# Table of volume per atom and density for crystals of space group I4/mmm that contain nitrogen

Below are 9 crystals of space group I4/mmm that contain nitrogen with their volume per atom and density. The values come from PBE calculations run in VASP 6.6.1. Unlike the other columns, the mean atomic mass needs no calculation. The formula fixes it. Calculated volumes from PBE are usually somewhat larger than measured, so the densities are somewhat too low.

| crystal | mean atomic mass (u) | volume per atom (Å³) | density (g/cm³) |
|---|---|---|---|
| Li3Ge4N | 41 | 16.2 | 4.17 |
| LaNb2N2 | 71 | 14.8 | 7.91 |
| Y3AlN4 | 44 | 13.5 | 5.39 |
| ZrTa2N4 | 73 | 11.6 | 10.43 |
| Hf3AlN4 | 77 | 11.1 | 11.60 |
| YAl3N4 | 28 | 10.4 | 4.50 |
| LiSi2N2 | 18 | 10.0 | 3.03 |
| Al2GaN3 | 28 | 8.9 | 5.17 |
| Li2MoN2 | 28 | 8.0 | 5.76 |

Hf3AlN4 has the highest density in the table, 11.60 g/cm³. The lowest density belongs to LiSi2N2, at 3.03 g/cm³. Crystals with a higher density tend to have a higher mean atomic mass as well. Al2GaN3 and Li3Ge4N go against this. Although Al2GaN3 has the higher density of the two (5.17 g/cm³ and 4.17 g/cm³), its mean atomic mass of 28 u is lower than the 41 u of Li3Ge4N. Although the atoms of Li3Ge4N are heavier than those of Al2GaN3, Li3Ge4N is less dense. This is because its volume per atom, 16.2 Å³, is larger than that of Al2GaN3, 8.9 Å³. The 3 crystals that contain lithium have a mean density of 4.32 g/cm³. For the others, the mean is 7.50 g/cm³.